### Iridium-doped crystals and their distance to the site's neighbours and substitution energy

The table lists the distance to the site's neighbours and substitution energy of 11 iridium-doped crystals. All values were calculated with SevenNet-l3i5 in SevenNet.

```
crystal,crystal structure,defect,mean distance to neighbours (Å),substitution energy (eV)
Ta2O5,Cmmm,"Ir-doped, cell of 28 atoms",1.9735,8.475
TaNO,C2/m,"Ir-doped, cell of 36 atoms",2.0194,6.763
CuInS2,I-42d,"Ir-doped, cell of 32 atoms",2.2654,2.282
Cu2ZnSnSe4,I-4,"Ir-doped, cell of 40 atoms",2.4094,2.270
Cu3Pt,Cu3Au type,"Ir-doped, cell of 32 atoms",2.6253,1.442
Ni3Pt,Cu3Au type,"Ir-doped, cell of 32 atoms",2.5479,0.478
Co,fcc,"Ir-doped, cell of 27 atoms",2.5289,0.080
Co3Ru,P6_3/mmc,"Ir-doped, cell of 24 atoms",2.5460,-0.140
Hf4Co7Ge6,Im-3m,"Ir-doped, cell of 34 atoms",2.5668,-0.193
Ru,fcc,"Ir-doped, cell of 27 atoms",2.7064,-0.271
Al2Ru,I4/mmm,"Ir-doped, −0.5% biaxial strain in the (001) plane, cell of 27 atoms",2.7972,-0.427
```

The distance to the site's neighbours is largest for Ir-doped Al2Ru, 2.7972 Å, and smallest for Ir-doped Ta2O5, 1.9735 Å. The distance to the site's neighbours and the substitution energy tend to move in opposite directions. A larger distance to the site's neighbours usually comes with a lower substitution energy. Not every pair fits. For Ir-doped Cu3Pt the distance to the site's neighbours is 2.6253 Å and the substitution energy is 1.442 eV. For Ir-doped Co3Ru they are 2.5460 Å and −0.140 eV. The substitution energy of Ir-doped Cu3Pt is higher, although its distance to the site's neighbours is larger. Split the table. The 3 crystals that contain ruthenium average 2.6832 Å in distance to the site's neighbours. The others average 2.3671 Å.

The defects have no charge, and the pure elements serve as the source and sink of atoms.